## Calculated Debye temperature, minimum optical phonon frequency and mean nearest-neighbour distance for crystals of space group R32

I ran PET-MAD-S 1.6 calculations in UPET for 11 crystals of space group R32 and collected their Debye temperature, minimum optical phonon frequency and mean nearest-neighbour distance in the table below.

\begin{tabular}{lrrr}
\hline
crystal & elastic Debye temperature (K) & min. optical phonon at Γ (cm⁻¹) & mean nearest-neighbour distance (Å) \\
\hline
InAu5 & 135.92 & 39.14 & 2.943 \\
Ca3BBr3N2 & 233.21 & 51.88 & 2.211 \\
In4Se3S3 & 230.95 & 53.31 & 2.632 \\
GaInS3 & 294.28 & 63.85 & 2.478 \\
InAg5 & 209.54 & 64.29 & 2.931 \\
TaW2N3 & 467.02 & 145.30 & 2.195 \\
VW2N3 & 525.81 & 166.94 & 2.136 \\
TaMo2N3 & 496.34 & 168.08 & 2.196 \\
Ta2VN3 & 635.90 & 208.37 & 2.170 \\
TaNb2N3 & 664.73 & 218.48 & 2.225 \\
VMo2N3 & 660.85 & 219.56 & 2.132 \\
\hline
\end{tabular}

Sorting by Debye temperature roughly sorts by minimum optical phonon frequency too, since higher Debye temperatures tend to come with higher minimum optical phonon frequencies. I note Ca3BBr3N2 against InAg5 as an exception: the Debye temperature is 233.21 K vs. 209.54 K, so the Debye temperature of Ca3BBr3N2 is higher, while its minimum optical phonon frequency, 51.88 cm⁻¹, is lower than the 64.29 cm⁻¹ I get for InAg5. The Debye temperature ranges from 135.92 K for InAu5 to 664.73 K for TaNb2N3. I split the table: the 4 crystals that contain indium average 217.67 K in Debye temperature, the remaining ones 526.27 K.